## Calculated volume per atom and density for crystals of space group P3m1

For 13 crystals of space group P3m1, the volume per atom and density were calculated with GFN1-xTB, using tblite 0.8.0, and the results are collected in the following table. The mean atomic mass is included for reference. It is derived from the formula, not from the calculations.

```
crystal     mean atomic mass (u)  volume per atom (Å³)  density (g/cm³)
SiGe2C3                     34.9                  12.0              4.8
Ga2InBN4                    40.1                  12.0              5.6
Si4GeC3                     27.6                  14.4              3.2
Ga3BAs4                     65.0                  21.2              5.1
Ge7C                        65.1                  21.5              5.0
Al6SbAs3P2                  47.5                  22.0              3.6
Al4GaInAs6                  61.8                  22.7              4.5
AlGaInP3                    50.7                  23.2              3.6
Si3Ge2Sn                    58.0                  24.1              4.0
SiGe15                      69.8                  24.2              4.8
Ge5Sn3                      89.9                  27.3              5.5
SiGe6Sn5                    88.1                  27.5              5.3
Si7Sn9                      79.1                  28.2              4.7
```

On the whole, the crystals with the higher mean atomic mass are also those with the larger volume per atom. An exception is Ga3BAs4. Its mean atomic mass of 65.0 u exceeds the 50.7 u of AlGaInP3, but its volume per atom, 21.2 Å³, is smaller than that of AlGaInP3, 23.2 Å³. A mean volume per atom of 26.8 Å³ is found for the 4 crystals that contain tin, compared with 19.2 Å³ for the rest.